Calculated density, volume per atom and formation energy for crystals that contain tungsten

For 11 crystals that contain tungsten, we calculated the density, volume per atom and formation energy with PET-OMAD-S, using UPET. The results are collected in the table that follows. Unlike the other columns, the mean atomic mass requires no calculation of the crystal. The formula alone fixes it.

| crystal | density (g/cm³) | volume per atom (Å³) | formation energy (eV/atom) | mean atomic mass (u) |
|---|---|---|---|---|
| VWSi4 (C2/m) | 7.41 | 12.957 | −0.50 | 57.85 |
| TiW (P3m1) | 11.84 | 16.244 | 0.27 | 115.85 |
| AlW3 (R-3m) | 15.52 | 15.473 | 0.20 | 144.63 |
| RuWSi (half-Heusler) | 10.87 | 15.944 | −0.11 | 104.33 |
| TaNbW2 (C2/c) | 16.12 | 16.520 | −0.03 | 160.38 |
| Nb3Zn4W3 (Amm2) | 11.97 | 15.148 | 0.18 | 109.18 |
| NbW3 (R-3m) | 16.15 | 16.567 | 0.50 | 161.11 |
| WSnTe2Se2 (P-1) | 7.04 | 28.151 | −0.13 | 119.28 |
| TiW2 (Fmmm) | 14.67 | 15.682 | −0.03 | 138.52 |
| Ta2W3 (Fmmm) | 18.48 | 16.417 | −0.02 | 182.68 |
| VWSi4 (Cmmm) | 7.40 | 12.984 | −0.50 | 57.85 |

- The density ranges from 7.04 g/cm³ for WSnTe2Se2 up to 18.48 g/cm³ for Ta2W3.
- Crystals with a higher density tend to have a higher mean atomic mass as well.
- Compare RuWSi and WSnTe2Se2: the density is higher for RuWSi (10.87 g/cm³, against 7.04 g/cm³), while the mean atomic mass is lower (104.33 u, against 119.28 u).
- At first it may seem odd that WSnTe2Se2 is less dense than RuWSi while having the heavier atoms. The reason is that each atom takes up more room, 28.151 Å³ compared with 15.944 Å³, and that more than offsets the extra mass.
- Of the crystals in the table, 3 contain silicon. Their mean density is 8.56 g/cm³, against 13.97 g/cm³ for the others.